**Sheets that contain selenium: effective electron mass and band gap**

Calculations with GLLB-SC, performed in GPAW, provide the effective electron mass and band gap of the 8 sheets that contain selenium gathered in the following table. Before these calculations, the crystal structures had been relaxed with r2SCAN+D3(BJ).

```
crystal,form,electron mass (mₑ),band gap (eV)
AlSe,2 layers,0.39,2.768
InSe,single layer,0.20,2.756
GaSe,2 layers,0.16,2.593
PtSnSe2S2,single layer,0.47,2.129
SnSeS,single layer,0.36,1.868
MoTeSe,single layer,0.51,1.774
W2MoSeS5,2 layers,0.37,1.685
WTeSe,3 layers,0.36,0.417
```

There is no evident connection here between the band gap and the effective electron mass. The effective electron mass ranges from 0.16 mₑ for GaSe to 0.51 mₑ for MoTeSe.